## The gap between filled and empty levels and maximum atomic spin moment of point defects in crystals that contain gallium

Calculations with HSE06@PBE in GPAW provided the gap between filled and empty levels and maximum atomic spin moment of 7 point defects in crystals that contain gallium, which are listed in the table below. Before these calculations, all structures were relaxed with PBEsol.

```
crystal    crystal structure                                                                 defect  gap between filled and empty levels (eV)  max. spin moment of an atom (μB)
Ga2O3                   C2/m                                                               8.33% Hg                                       0.8                             0.177
GaAlN2                  C222  Al vacancy, −1.5% biaxial strain in the (110) plane, cell of 31 atoms                                       1.0                             0.226
Al2GaInO6                 Cm                                              N-doped, cell of 30 atoms                                       1.9                             0.231
LiGaSe2               Pna2_1                                             Sb-doped, cell of 32 atoms                                       1.3                             0.275
AlGaO3                    Cc                                              N-doped, cell of 40 atoms                                       3.1                             0.290
Ga3InO6                   Cm                                                                5.56% N                                       2.9                             0.299
GaF3                    R-3c                                                                16.7% S                                       2.2                             0.489
```

For most pairs of crystals, the one with the larger gap between filled and empty levels also has the larger maximum atomic spin moment. The trend does not hold for N-doped AlGaO3 and GaF3 with 16.7% S. Although the gap between filled and empty levels of N-doped AlGaO3 is larger, at 3.1 eV compared with 2.2 eV, its maximum atomic spin moment is smaller: 0.290 μB against 0.489 μB.